**Films that contain germanium: calculated electron affinity and band gap**

This table holds calculated values, not measured ones: the electron affinity and band gap of 6 films that contain germanium, obtained with PBE in Quantum ESPRESSO 7.5.

```
crystal        crystal structure              film  electron affinity (eV)  band gap (eV)
SiGe2(100)                 I-4m2   8.0 Å, H-capped                    3.33          1.235
GeSn(110)            zinc blende   4.4 Å, H-capped                    3.54          1.407
SiGe(110)            zinc blende  15.9 Å, H-capped                    3.55          0.921
SiGe3(10-10)              P6_3mc  13.9 Å, H-capped                    3.75          0.628
Si2GeSn3(010)               Imm2   6.5 Å, H-capped                    3.98          0.359
Si2GeC(11-20)               P3m1             7.0 Å                    4.36          0.246
```

As a tendency, the band gap falls as the electron affinity rises in this table. Compare GeSn(110) with SiGe2(100). Although GeSn(110) has the larger electron affinity, 3.54 eV against 3.33 eV, its band gap of 1.407 eV is larger than that of SiGe2(100), 1.235 eV. The electron affinity of GeSn(110) (3.54 eV) is close to that of SiGe(110) (3.55 eV). Their band gaps, however, differ clearly, at 1.407 eV and 0.921 eV. Of all the crystals here, GeSn(110) has the largest band gap (1.407 eV), while Si2GeC(11-20) has the smallest (0.246 eV).